### Calculated density of states near the Fermi level, work function and mean nearest-neighbour distance of films that contain germanium

Listed: density of states near the Fermi level, work function and mean nearest-neighbour distance of 8 films that contain germanium. All values were calculated with PBEsol in GPAW.

```
crystal,crystal structure,film,DOS within 0.2 eV of the Fermi level (states/eV per atom),work function (eV),mean nearest-neighbour distance (Å)
Ba6SiGe3Pb2(010),–,"8 Å, Pb at the surface",0.95,3.147,3.002
Ta3Si5Ge(001),C2,6.6 Å,0.81,4.304,2.610
TiSiGe(001),P2/c,6.5 Å,0.77,4.083,2.543
NiGe(110),Pnma,4.3 Å,0.73,4.844,2.367
MnCrAl2Ge2(100),–,"8 Å, Cr at the surface",0.55,4.550,2.482
AlCoIrGe(110),–,"8 Å, Ge at the surface",0.52,4.890,2.499
PdPt5Ge3(010),Amm2,5.9 Å,0.40,5.128,2.512
Si4GeC(11-20),P3m1,5.4 Å,0.23,4.838,2.132
```

A tendency is seen for the mean nearest-neighbour distance to be larger in crystals whose density of states near the Fermi level is higher. NiGe(110) and PdPt5Ge3(010) run against this. NiGe(110) has the higher density of states near the Fermi level (0.73 states/eV per atom against 0.40 states/eV per atom), but its mean nearest-neighbour distance, 2.367 Å, is smaller than the 2.512 Å of PdPt5Ge3(010).